Exercise on aluminium-doped crystals: change in volume per atom and maximum atomic spin moment

For this exercise we calculated the change in volume per atom and maximum atomic spin moment of 12 aluminium-doped crystals with r2SCAN, using VASP 6.6.1, and collected the results in the table.

\begin{tabular}{lrrrr}
\hline
crystal & crystal structure & defect & change in volume (\%) & max. spin moment of an atom (μB) \\
\hline
ZrGaCo2 & Heusler & Al-doped, cell of 32 atoms & 0.120 & 0.78 \\
Cs2CoF6 & Fm-3m & Al-doped, cell of 36 atoms & -0.756 & 1.05 \\
Si2GeSnO8 & P1 & Al-doped, cell of 24 atoms & 3.009 & 0.34 \\
GeSnTeS & R3m & Al-doped, cell of 28 atoms & -1.326 & 0.14 \\
SiGeN2O & Cm & Al-doped, cell of 35 atoms & 1.897 & 0.21 \\
SrSnO3 & R-3 & Al-doped, cell of 30 atoms & -2.360 & 0.16 \\
CrCuS2 & R3m & Al-doped, cell of 28 atoms & 0.177 & 3.04 \\
Si3Ge3N8 & C2 & Al-doped, cell of 28 atoms & 1.577 & 0.10 \\
HfGe5N8 & I-4 & Al-doped, cell of 28 atoms & 0.167 & 0.07 \\
Sr3GeO5 & P-43m & Al-doped, cell of 36 atoms & -0.775 & 0.19 \\
Mn3Sn & P6\_3/mmc & Al-doped, cell of 24 atoms & -2.236 & 3.75 \\
CaMgC2O6 & R-3 & Al-doped, cell of 40 atoms & 1.893 & 0.26 \\
\hline
\end{tabular}

Of the crystals in the table, Al-doped Mn3Sn has the largest maximum atomic spin moment, 3.75 μB, and Al-doped HfGe5N8 has the smallest, 0.07 μB. In this table the change in volume per atom and the maximum atomic spin moment show no clear relation to each other. If we take only the 6 crystals that contain germanium, we find a mean maximum atomic spin moment of 0.18 μB, compared with 1.51 μB for all others.